### Calculated lattice parameter a, static permittivity and refractive index of crystals of space group P3m1 that contain selenium

The table below lists the lattice parameter a, static permittivity and refractive index of 8 crystals of space group P3m1 that contain selenium, as calculated with PBEsol in VASP 6.6.1.

| crystal | a (Å) | static relative permittivity | long-wavelength refractive index |
|---|---|---|---|
| ZnBeTeSe | 3.9594 | 9.3 | 2.716 |
| MgZnSe2 | 4.0855 | 8.8 | 2.445 |
| Mg3SeS2 | 4.0653 | 6.9 | 2.083 |
| YAgSe2 | 4.1685 | 15.7 | 2.936 |
| CaZn2SeS2 | 4.0038 | 9.3 | 2.392 |
| Be5CdSe6 | 3.7054 | 8.5 | 2.545 |
| Be3CdSeS3 | 3.6139 | 8.4 | 2.433 |
| MgZnSeS | 4.0024 | 8.4 | 2.352 |

At 15.7, the static permittivity of YAgSe2 is the highest in this set. That of Mg3SeS2, at 6.9, is the lowest. A tendency is apparent: where the static permittivity is higher, the refractive index is usually higher as well. The tendency is not followed by CaZn2SeS2 and Be5CdSe6. Here CaZn2SeS2 has the higher static permittivity, 9.3 compared with 8.5, while its refractive index of 2.392 is lower than the value of 2.545 for Be5CdSe6. For the 4 crystals in the table that contain sulfur, the mean static permittivity amounts to 8.2. The remaining crystals average 10.6.